## The distance to the site's neighbours and substitution energy of point defects in crystals that contain nitrogen

This table brings together 11 point defects in crystals that contain nitrogen and reports their distance to the site's neighbours and substitution energy, which we compute with PBEsol in VASP.

| crystal | crystal structure | defect | mean distance to neighbours (Å) | substitution energy (eV) |
|---|---|---|---|---|
| Sc4Al2GaInN8 | P2/m | Ge-doped, cell of 32 atoms | 2.15 | 3.07 |
| Al5GaN6 | P31m | C-doped, cell of 36 atoms | 1.96 | 4.89 |
| Sc3AlN4 | Pmmm | C-doped, +0.75% biaxial strain in the (100) plane, cell of 32 atoms | 2.19 | 4.21 |
| Zr3HfCN3 | P3m1 | B-doped, cell of 32 atoms | 2.32 | 1.36 |
| NbN | WC type | V-doped, cell of 36 atoms | 2.17 | 0.35 |
| Zr2N | P4_2/mnm | P-doped, cell of 24 atoms | 2.45 | 2.09 |
| BN | zinc blende | Hg-doped, cell of 54 atoms | 1.96 | 14.41 |
| AlGa3In2N6 | Cm | Sn-doped, cell of 36 atoms | 2.09 | 0.92 |
| SiGe5N8 | I-4 | Ga-doped, cell of 28 atoms | 1.91 | 0.66 |
| AlGaInN3 | P3m1 | Si-doped, cell of 24 atoms | 1.81 | 1.55 |
| InN | wurtzite | C-doped, −1.5% biaxial strain in the (0001) plane, cell of 36 atoms | 2.15 | 3.26 |

The distance to the site's neighbours ranges from 1.81 Å for Si-doped AlGaInN3 to 2.45 Å for P-doped Zr2N. Across the table, the distance to the site's neighbours and the substitution energy appear unrelated. Averaged over the 4 crystals that contain gallium, the distance to the site's neighbours comes to 2.00 Å, compared with 2.16 Å for the rest.

Each defect is neutral, and its energy counts atoms as exchanged with the pure elements.